## Calculated mean nearest-neighbour distance, density and formation energy for crystals of space group Cmmm

The values of mean nearest-neighbour distance, density and formation energy shown here for 13 crystals of space group Cmmm come from PBE calculations carried out in GPAW. The mean atomic mass was worked out from the formula of each crystal, not from the calculations.

```
crystal   mean nearest-neighbour distance (Å)  density (g/cm³)  formation energy (eV/atom)  mean atomic mass (u)
Ti3GeO8                                1.9405            4.546                     −2.6279                  28.7
VWO4                                   1.9687            7.598                     −2.1213                  49.8
TiNb3O8                                2.0091            5.413                     −2.6605                  37.9
MgCoF4                                 2.0252            3.748                     −2.5972                  26.5
Ti3Mn                                  2.5039            5.368                     −0.0094                  49.6
V3Ga                                   2.6153            6.618                     −0.0817                  55.6
HfTaSi2                                2.6412           10.288                     −0.3258                 103.9
TiTaAl6                                2.7173            5.077                     −0.3661                  48.8
HfSi                                   2.7204            9.624                     −0.4546                 103.3
RbK3F4                                 2.7259            2.781                     −2.6864                  34.8
Al7Pt                                  2.7438            4.996                     −0.2273                  48.0
SrAg2Au3                               2.9229           11.182                     −0.4032                 149.0
GaIn7                                  3.2202            6.951                      0.0114                 109.2
```

Crystals with a higher density mostly show a higher mean atomic mass as well, with some exceptions. Comparing TiNb3O8 and TiTaAl6 shows an exception. The density is higher for TiNb3O8 (5.413 g/cm³) than for TiTaAl6 (5.077 g/cm³). The mean atomic mass, however, is lower for TiNb3O8 (37.9 u) than for TiTaAl6 (48.8 u).

Why is TiTaAl6 less dense than TiNb3O8 when its atoms are heavier? Its volume per atom is 16.0 Å³, against 11.6 Å³ for TiNb3O8, and that is what decides it. The same happens with HfSi and GaIn7: HfSi has the higher density (9.624 g/cm³ vs 6.951 g/cm³), while its mean atomic mass (103.3 u) is lower than that of GaIn7 (109.2 u). Density is mean atomic mass over volume per atom, so the larger volume per atom of GaIn7 (26.1 Å³, compared with 17.8 Å³ for HfSi) outweighs its heavier atoms and makes it the less dense crystal. The density is highest for SrAg2Au3 and lowest for RbK3F4, at 11.182 g/cm³ and 2.781 g/cm³ respectively.